Here we compare 9 crystals of space group P2 that contain oxygen. For each, the table gives the lattice parameter a, lattice parameter b and minimum optical phonon frequency. These were calculated with MACE-MPA-0+D3(BJ), using MACE 0.3.16.

| crystal | a (Å) | b (Å) | min. optical phonon at Γ (cm⁻¹) |
|---|---|---|---|
| SnSiO4 | 5.7423 | 5.24 | 59 |
| TiSiO4 | 5.4618 | 5.91 | -81 |
| HfSi2SnO8 | 5.3132 | 5.33 | 108 |
| La2TaNbO8 | 5.2979 | 5.72 | 101 |
| Y2TaNbO8 | 5.1306 | 5.47 | 122 |
| Lu2TaNbO8 | 5.0504 | 5.36 | 103 |
| LuScTa2O8 | 4.8993 | 5.73 | 93 |
| Sc2TaNbO8 | 4.8155 | 5.73 | 113 |
| InCu3O2 | 4.6559 | 4.07 | 21 |

There is no clear tendency linking the lattice parameter a to the minimum optical phonon frequency here. The mean minimum optical phonon frequency is 106 cm⁻¹ for the 5 crystals that contain tantalum. It is 27 cm⁻¹ for the others. A phonon frequency below zero appears in this table. This sign denotes an imaginary frequency. So the structure is not stable in this form.